This table collects 10 crystals that contain arsenic. Their densities of states near the Fermi level were calculated with GPAW at the PBEsol+D3 level. Before these calculations, the crystal structures had been relaxed with PBEsol. No calculation was needed for the mean atomic mass, because it is set by the formula of each crystal.

```
crystal     structure  DOS within 0.2 eV of the Fermi level (states/eV per atom)  mean atomic mass (u)
SbAsTe2Se        Imm2                                                      0.600                   106
Li4CuAsF3      P6/mmm                                                      0.442                    25
AuHgPbAs2          Cm                                                      0.330                   151
BSb3As4          Amm2                                                      0.323                    84
AlIn3AsN3        P3m1                                                      0.164                    61
AlGaAsN          P3m1                                                      0.137                    46
In2BAs3          P3m1                                                      0.063                    78
Al2Ga2AsN3         Pm                                                      0.054                    39
Ga3SbAsP         P3m1                                                      0.028                    73
Ga2SbAs           R3m                                                      0.024                    84
```

The density of states near the Fermi level does not follow the mean atomic mass in any obvious pattern within this set. Grouping the rows helps here: the crystals that contain gallium, 4 in all, have a mean density of states near the Fermi level of 0.061 states/eV per atom, and the others have a mean of 0.320 states/eV per atom. Among the crystals in the table, SbAsTe2Se has the highest density of states near the Fermi level at 0.600 states/eV per atom, and Ga2SbAs has the lowest at 0.024 states/eV per atom.